Computed density and mean nearest-neighbour distance across crystals that contain cobalt

Below are 9 crystals that contain cobalt with their density and mean nearest-neighbour distance, as calculated using SevenNet 0.13.0 with SevenNet-l3i5.

| crystal | structure | density (g/cm³) | mean nearest-neighbour distance (Å) |
|---|---|---|---|
| CoRu7 | Pmmm | 11.64 | 2.60 |
| V2CoNiSi2 | P-4m2 | 5.65 | 2.33 |
| CoNiCu | I4mm | 9.00 | 2.48 |
| GdCo3B2 | P6/mmm | 8.92 | 2.23 |
| NbCo2MoSi2 | Pmn2_1 | 7.70 | 2.38 |
| CoSi | Pnma | 6.23 | 2.29 |
| AlCoNiRe | P4mm | 11.09 | 2.49 |
| CoNi2Pt | Pmmm | 12.63 | 2.51 |
| Co2NiRh | P3m1 | 9.74 | 2.47 |

Of all entries, CoRu7 has the largest mean nearest-neighbour distance at 2.60 Å, while GdCo3B2 has the smallest at 2.23 Å. By and large, density increases along with mean nearest-neighbour distance across these crystals. Compare V2CoNiSi2 with GdCo3B2. The mean nearest-neighbour distance of V2CoNiSi2 is larger (2.33 Å against 2.23 Å), yet its density (5.65 g/cm³) is lower than that of GdCo3B2 (8.92 g/cm³).